Calculations with PBEsol in GPAW were made for 9 films that contain iridium, and the work function and density of states near the Fermi level obtained from them are listed below. All structures used here had first been relaxed with PBE.

```json
[
  {"crystal": "In2Ir(010)", "crystal structure": "Fddd", "film": "7.5 Å", "work function (eV)": 4.385, "DOS within 0.2 eV of the Fermi level (states/eV per atom)": 0.655},
  {"crystal": "TaCo3Ir3Si3Ge2(100)", "crystal structure": "–", "film": "14 Å, Ta at the surface", "work function (eV)": 4.194, "DOS within 0.2 eV of the Fermi level (states/eV per atom)": 0.446},
  {"crystal": "PtIrGe2(010)", "crystal structure": "Pmc2_1", "film": "12.5 Å", "work function (eV)": 4.935, "DOS within 0.2 eV of the Fermi level (states/eV per atom)": 0.230},
  {"crystal": "TaIrSi2(100)", "crystal structure": "Pmn2_1", "film": "10.3 Å", "work function (eV)": 4.572, "DOS within 0.2 eV of the Fermi level (states/eV per atom)": 0.451},
  {"crystal": "HfIrSi2(100)", "crystal structure": "Pmn2_1", "film": "8.1 Å", "work function (eV)": 4.566, "DOS within 0.2 eV of the Fermi level (states/eV per atom)": 0.438},
  {"crystal": "IrRu(110)", "crystal structure": "P4/mmm", "film": "9.6 Å", "work function (eV)": 5.323, "DOS within 0.2 eV of the Fermi level (states/eV per atom)": 1.327},
  {"crystal": "ZnIr2Si2(0001)", "crystal structure": "P-3m1", "film": "16.5 Å", "work function (eV)": 5.122, "DOS within 0.2 eV of the Fermi level (states/eV per atom)": 0.354},
  {"crystal": "YCoIrSi2(100)", "crystal structure": "I-4m2", "film": "9.9 Å", "work function (eV)": 4.387, "DOS within 0.2 eV of the Fermi level (states/eV per atom)": 0.666},
  {"crystal": "Pd3Ir2(001)", "crystal structure": "–", "film": "10 Å, Ir at the surface", "work function (eV)": 5.796, "DOS within 0.2 eV of the Fermi level (states/eV per atom)": 1.650}
]
```

The values of the density of states near the Fermi level spanned the range between PtIrGe2(010), with 0.230 states/eV per atom, and Pd3Ir2(001), with 1.650 states/eV per atom. In this table, knowing the density of states near the Fermi level of a crystal said little about its work function.